The following table gives calculated values of transverse speed of sound and volume per atom for 7 crystals of space group P-4m2. All values were obtained with PBEsol in GPAW.

| crystal | transverse speed of sound (km/s) | volume per atom (Å³) |
|---|---|---|
| InAgSe2 | 1.6 | 27.215 |
| GaAgTe2 | 1.7 | 29.827 |
| Cd2SeS | 1.8 | 26.254 |
| Mg3HgS4 | 2.2 | 23.263 |
| Al2SbP | 3.2 | 24.491 |
| InAlN2 | 3.8 | 12.776 |
| TiVC2 | 3.8 | 11.966 |

At the extremes of the table are GaAgTe2, whose volume per atom of 29.827 Å³ is the largest volume per atom listed, and TiVC2, whose volume per atom of 11.966 Å³ is the smallest volume per atom. A higher transverse speed of sound is, for the most part, accompanied by a smaller volume per atom. GaAgTe2 departs from this tendency. Its transverse speed of sound is higher than that of InAgSe2 (1.7 km/s against 1.6 km/s), yet its volume per atom is larger (29.827 Å³ against 27.215 Å³).